**Table of formation energy, density of states near the Fermi level and lattice parameter a for crystals of space group Pm-3n that contain tantalum**

Calculations with PBEsol in GPAW 26.7.0 gave the formation energy, density of states near the Fermi level and lattice parameter a shown here for 6 crystals of space group Pm-3n that contain tantalum.

| crystal | formation energy (eV/atom) | DOS within 0.2 eV of the Fermi level (states/eV per atom) | a (Å) |
|---|---|---|---|
| Ta3Sb | -0.1540 | 0.3 | 5.2406 |
| Ta3Ag | 0.2190 | 1.5 | 5.1835 |
| Ta3Ga | -0.0938 | 1.4 | 5.1413 |
| Ta3Ge | -0.1977 | 1.1 | 5.1220 |
| LiTa3 | 0.4597 | 1.2 | 5.1190 |
| Ta3Si | -0.3036 | 1.0 | 5.0769 |

Of all entries, LiTa3 has the highest formation energy, 0.4597 eV/atom, and Ta3Si the lowest formation energy, -0.3036 eV/atom. The table shows a tendency for the density of states near the Fermi level to be higher in crystals whose formation energy is higher. The tendency does not hold in every case. Compare Ta3Sb and Ta3Ge: the former has the higher formation energy (-0.1540 eV/atom against -0.1977 eV/atom), but its density of states near the Fermi level is lower (0.3 states/eV per atom against 1.1 states/eV per atom).